Crystals of two elements: mean nearest-neighbour distance and density

Below you'll find mean nearest-neighbour distance and density of 9 crystals of two elements, as calculated with MACE-MPA-0 in MACE 0.3.16. Keep in mind that the mean atomic mass is simply worked out from the formula.

| crystal | structure | mean atomic mass (u) | mean nearest-neighbour distance (Å) | density (g/cm³) |
|---|---|---|---|---|
| WC | zinc blende | 97.93 | 2.01 | 13.0 |
| Co4Ru | C2/m | 67.36 | 2.48 | 9.6 |
| Nb7Co6 | R-3m | 77.23 | 2.56 | 8.9 |
| ScFe2 | P6_3/mmc | 52.22 | 2.61 | 6.0 |
| EuAl4 | I4/mmm | 51.98 | 2.74 | 4.1 |
| SrO | P6_3/mmc | 51.81 | 2.50 | 4.1 |
| LiZn | Cmmm | 36.16 | 2.78 | 4.0 |
| Mg3P2 | P-3m1 | 26.97 | 2.59 | 2.3 |
| CaMg3 | Fm-3m | 28.25 | 3.22 | 1.8 |

There is a tendency for mean nearest-neighbour distance and density to move in opposite directions: where the mean nearest-neighbour distance is larger, the density is usually lower. An exception shows up with EuAl4, whose mean nearest-neighbour distance of 2.74 Å is larger than that of Mg3P2 (2.59 Å). Its density, 4.1 g/cm³, is nonetheless higher than the 2.3 g/cm³ of Mg3P2. CaMg3 has the largest mean nearest-neighbour distance here (3.22 Å), and WC the smallest (2.01 Å).